# Computed net spin moment per atom, volume per atom and density of crystals of space group P-6m2

Below are the net spin moment per atom, volume per atom and density of 8 crystals of space group P-6m2. None of these numbers are measured. They come from rev-vdW-DF2 calculations done in VASP.

```
crystal    net moment per atom (μB)  volume per atom (Å³)  density (g/cm³)
MnWP2Br2                      0.812                23.442             5.44
TiMoTe2S2                     0.035                21.484             5.97
NbVSe4                        0.146                20.530             6.20
VReSe4                        0.164                19.842             7.71
VMo3S8                        0.060                17.653             4.67
VMnBr2N2                      0.890                17.206             4.72
VFeBr2N2                      0.745                16.653             4.90
VCrN2Cl2                      0.748                15.633             3.57
```

The density is highest for VReSe4, with 7.71 g/cm³, and lowest for VCrN2Cl2, with 3.57 g/cm³. The density and the volume per atom broadly move together here. A higher density usually means a larger volume per atom, though not in every case. An example that does not fit is VReSe4 against MnWP2Br2: 7.71 g/cm³ against 5.44 g/cm³ in density, but 19.842 Å³ against 23.442 Å³ in volume per atom, so the volume per atom of VReSe4 is smaller. To get the density, take the mean atomic mass in u, divide it by the volume per atom in Å³, and multiply by 1.6605. The result is in g/cm³. Among the crystals, 3 contain nitrogen. Their average density is 4.40 g/cm³, against 6.00 g/cm³ for the rest of the table.